# Band gaps of crystals that contain oxygen

Listed below are 9 crystals that contain oxygen with their band gaps, as computed with MS2 in GPAW. The crystal structures were relaxed beforehand with r2SCAN, a different method from the one used for these values. The mean atomic mass is not a result of the calculations. It follows from the chemical formula.

```
crystal      structure  band gap (eV)  mean atomic mass (u)
BiFeO3             R3c          0.583                  62.6
Cs2K3LiTeO2      P-4m2          0.867                  61.1
MgZnO2           P-6m2          1.271                  30.4
LuTaO4           P-4m2          2.265                  70.0
ScGa2InO6           R3          3.001                  39.5
SiGeO4            P321          4.315                  27.5
Si2GeO6           C222          5.124                  25.0
SiO2            P6_222          6.098                  20.0
SiO2            P3_221          6.374                  20.0
```

- The band gap is largest for SiO2 (P3_221), at 6.374 eV, and smallest for BiFeO3, at 0.583 eV.
- The band gap tends to fall as the mean atomic mass rises across the table.
- LuTaO4 and Cs2K3LiTeO2 are one exception. LuTaO4 has the higher mean atomic mass of the two, 70.0 u compared with 61.1 u, while its band gap, 2.265 eV, is larger than that of Cs2K3LiTeO2, 0.867 eV.
- For the 4 crystals that contain silicon, the band gap averages 5.478 eV. The remaining crystals average 1.597 eV.